This table contains calculated values of the ionisation energy, minimum direct gap and electron affinity for 7 films that contain phosphorus. The calculations were made with SCAN in VASP. The calculations were based on structures previously relaxed with r2SCAN.

| crystal | crystal structure | film | ionisation energy (eV) | minimum direct gap (eV) | electron affinity (eV) |
|---|---|---|---|---|---|
| BiPO4(001) | Cmcm | 14.4 Å | 7.538 | 4.175 | 3.36 |
| Al2BAsP2(100) | Imm2 | 3.7 Å | 5.976 | 2.248 | 3.84 |
| Al5AsP4(100) | Imm2 | 7.8 Å | 5.955 | 1.792 | 4.22 |
| AlIn2AsP2(010) | Cm | 8.2 Å | 5.510 | 1.786 | 3.83 |
| B3P2N(100) | Imm2 | 6.0 Å | 5.805 | 1.601 | 4.57 |
| MgGeP2(110) | I-42d | 8.2 Å | 5.605 | 1.256 | 4.37 |
| AlGa2As2P(010) | Cm | 5.9 Å | 5.488 | 0.983 | 4.91 |

The electron affinity ranges from 3.36 eV for BiPO4(001) to 4.91 eV for AlGa2As2P(010). The electron affinity mostly decreases as the minimum direct gap increases. An exception is Al2BAsP2(100): its minimum direct gap is larger than that of AlIn2AsP2(010) (2.248 eV against 1.786 eV), yet its electron affinity is larger (3.84 eV against 3.83 eV).